Computed formation energy, lattice parameter a and band gap in crystals of space group P4/mbm that contain oxygen

The following 13 crystals of space group P4/mbm that contain oxygen are listed with their formation energy, lattice parameter a and band gap, as calculated with r2SCAN in the program VASP 6.6.1.

```
crystal,formation energy (eV/atom),a (Å),band gap (eV)
SrHfO3,-3.74,5.74,4.280
SrZrO3,-3.63,5.78,3.810
Sr2HfSnO6,-3.13,5.72,3.678
Sr2ZrSnO6,-3.08,5.75,3.647
LiTaO3,-2.87,5.39,2.878
Sr2MgWO6,-2.85,5.55,0.000
NaNbO3,-2.78,5.47,2.098
ReMoO6,-1.86,5.30,0.000
CrMoO6,-1.58,5.13,0.000
MoTeO6,-1.48,5.21,0.575
CrOsO6,-1.14,5.09,0.000
CrTeO6,-1.02,5.12,0.000
MoSO6,-1.00,4.96,0.152
```

There is a tendency for the lattice parameter a to be smaller where the formation energy is higher. The trend does not hold everywhere. Compared with SrHfO3, SrZrO3 has a higher formation energy (-3.63 eV/atom against -3.74 eV/atom), but its lattice parameter a is larger (5.78 Å against 5.74 Å). Of the crystals in the table, MoSO6 has the highest formation energy at -1.00 eV/atom, and SrHfO3 has the lowest, at -3.74 eV/atom.